For 8 crystals that contain nitrogen we have calculated the density and volume per atom with SevenNet-l3i5, using SevenNet, and the results are collected in the following table. The mean atomic mass needs no calculation of this kind, since the formula determines it.

```
crystal           density (g/cm³)  mean atomic mass (u)  volume per atom (Å³)
Ti2WN3 (Immm)                 9.0                 53.60                  9.84
Ti4Nb2C3N3 (Pm)               6.1                 37.94                 10.39
RuMoN2 (P3m1)                 8.9                 56.26                 10.54
NbN (NiAs type)               8.0                 53.46                 11.09
TaNbCN (Pmn2_1)              10.9                 74.97                 11.39
Al3InN4 (Pmn2_1)              4.4                 31.47                 11.81
GaPN2O (Cm)                   4.0                 28.94                 12.10
Hf3N2 (R-3m)                 13.4                112.70                 13.99
```

One looks in vain here for a clear link between the volume per atom and the mean atomic mass. The largest volume per atom in the table belongs to Hf3N2 (13.99 Å³), the smallest to Ti2WN3 (9.84 Å³).